# Crystals that contain germanium and their shear modulus, elastic constant C12 and volume per atom

For 9 crystals that contain germanium, the shear modulus, elastic constant C12 and volume per atom were calculated with PET-OMat-S. The program used was UPET. The table below shows the results.

| crystal | structure | shear modulus (GPa) | C12 (GPa) | volume per atom (Å³) |
|---|---|---|---|---|
| CaAl2GeO6 | Fm-3m | 50.4 | 108.5 | 10.5 |
| Mn4Co2SiGe | P-4m2 | 101.4 | 85.2 | 11.5 |
| Si4GeSn3C8 | R3m | 123.4 | 78.1 | 12.9 |
| Ge4PbC5 | R3m | 115.2 | 59.5 | 13.4 |
| NiPdSiGe | P4mm | 43.5 | 134.3 | 13.9 |
| NiPd2IrGe2 | P-4m2 | 41.0 | 132.3 | 14.9 |
| Co2NiGe6 | P-3m1 | 37.1 | 102.5 | 15.2 |
| CoNiGe4 | P4/mmm | 34.5 | 109.3 | 15.2 |
| Li2MgSiGe2 | R3m | 23.2 | 36.7 | 19.2 |

The volume per atom and the shear modulus tend to move in opposite directions: a larger volume per atom usually goes with a lower shear modulus. Compare Si4GeSn3C8 and CaAl2GeO6. Si4GeSn3C8 has the larger volume per atom, 12.9 Å³ against 10.5 Å³. Its shear modulus, however, is higher: 123.4 GPa against 50.4 GPa. Si4GeSn3C8 has the highest shear modulus, 123.4 GPa. Li2MgSiGe2 has the lowest, 23.2 GPa. The mean shear modulus is 39.0 GPa for the 4 crystals that contain nickel and 82.7 GPa for the crystals that do not.